Calculated values (PBE, VASP 6.6.1) of the distance to the site's neighbours and substitution energy are listed for 8 point defects in crystals that contain silicon.

```
crystal     crystal structure                                                                defect  mean distance to neighbours (Å)  substitution energy (eV)
ZrHfCu2Si4               P4mm                                            Ga-doped, cell of 32 atoms                           2.5001                     0.599
Si3Ge3N8                  P-6                                            Sb-doped, cell of 28 atoms                           2.0548                     3.885
CoSi                    P2_13                                            Au-doped, cell of 32 atoms                           2.6419                     2.810
Co3RhSi4                   R3  Ir-doped, +1.6% biaxial strain in the (0001) plane, cell of 32 atoms                           2.6327                     0.277
TiSiC2                   P3m1                                            Sc-doped, cell of 36 atoms                           2.1854                     1.265
SiC                     I-4m2      P-doped, +1% biaxial strain in the (001) plane, cell of 32 atoms                           2.1778                     1.936
Si3N4                  P6_3/m                                             C-doped, cell of 42 atoms                           1.8181                     3.337
Ta2Si                  I4/mcm                                            Nb-doped, cell of 24 atoms                           3.0323                    −0.073
```

Substitution energy and distance to the site's neighbours mostly run opposite: a higher substitution energy usually means a smaller distance to the site's neighbours. An exception: the substitution energy of Au-doped CoSi is higher than that of Ga-doped ZrHfCu2Si4 (2.810 eV against 0.599 eV), but its distance to the site's neighbours is larger (2.6419 Å against 2.5001 Å). Nb-doped Ta2Si has the largest distance to the site's neighbours in the table, 3.0323 Å, and C-doped Si3N4 the smallest, 1.8181 Å.